Here are 7 crystals of space group P3m1. We calculated their band gaps with GLLB-SC, using GPAW. Before these runs, the structures had already been relaxed, using PBE. Everything is calculated except the mean atomic mass. That one you read off the formula.

| crystal | band gap (eV) | mean atomic mass (u) |
|---|---|---|
| ScBN2 | 3.8 | 21 |
| SiGe5 | 0.2 | 65 |
| ScAlN2 | 5.4 | 25 |
| ZnCdSe2 | 1.4 | 84 |
| SnPb2SeS2 | 0.6 | 113 |
| Cd6Se5S | 1.4 | 92 |
| ScGaN2 | 3.6 | 36 |

The mean atomic mass and the band gap mostly pull in opposite directions. The crystals with the higher mean atomic mass tend to have the smaller band gap. Here's an exception. The mean atomic mass of Cd6Se5S, 92 u, is higher than the 65 u of SiGe5. Even so, the band gap of Cd6Se5S is larger: 1.4 eV, where SiGe5 has 0.2 eV. Follow one element down its group: ScBN2 3.8 eV, ScAlN2 5.4 eV, ScGaN2 3.6 eV. The band gap neither rises nor falls the whole way.